**Calculated shear modulus and transverse speed of sound of crystals that contain platinum**

Calculations with PBEsol in VASP 6.6.1 give the shear modulus and transverse speed of sound of the 16 crystals that contain platinum collected in the table. The column for mean atomic mass is included for comparison. It is fixed by the formula rather than obtained from the calculations.

```
crystal	structure	shear modulus (GPa)	transverse speed of sound (km/s)	mean atomic mass (u)
DyPtBi	half-Heusler	38.32	1.74	188.9
AgPt3	Cu3Au type	75.07	2.00	173.3
InTlPt	half-Heusler	22.81	1.35	171.4
Pt3Ge	Cu3Au type	56.01	1.75	164.5
NbPtIrRu	P4mm	118.09	2.70	145.3
NbPt	R-3m	88.38	2.43	144.0
YPt3B	R-3m	43.94	1.74	137.0
FePt2Mo	P4/mmm	139.17	2.96	135.5
Ga3Pt2	P-3m1	44.85	1.91	119.9
AlAgPtRu	F-43m	56.45	2.14	107.8
Cu2AgPt	Pmm2	44.23	1.84	107.5
K2PtI2Br2	Cmmm	6.03	1.16	98.1
Cu6AuPt	Fm-3m	70.23	2.34	96.7
Al4CuPt	P4/mmm	45.31	2.71	61.1
Ni2PtSi4	R-3m	69.24	3.05	60.7
K2PtCl4	P4/mmm	8.24	1.55	59.3
```

As a rule, though not always, the crystals whose shear modulus is higher are also those whose transverse speed of sound is higher. The tendency has exceptions. One is AgPt3, which has a higher shear modulus than Al4CuPt (75.07 GPa against 45.31 GPa) but a transverse speed of sound of 2.00 km/s, lower than the 2.71 km/s of Al4CuPt. Compare Ga3Pt2 and Al4CuPt. Their shear modulus is almost equal, at 44.85 GPa and 45.31 GPa, whereas the transverse speed of sound is 1.91 km/s for the one and 2.71 km/s for the other.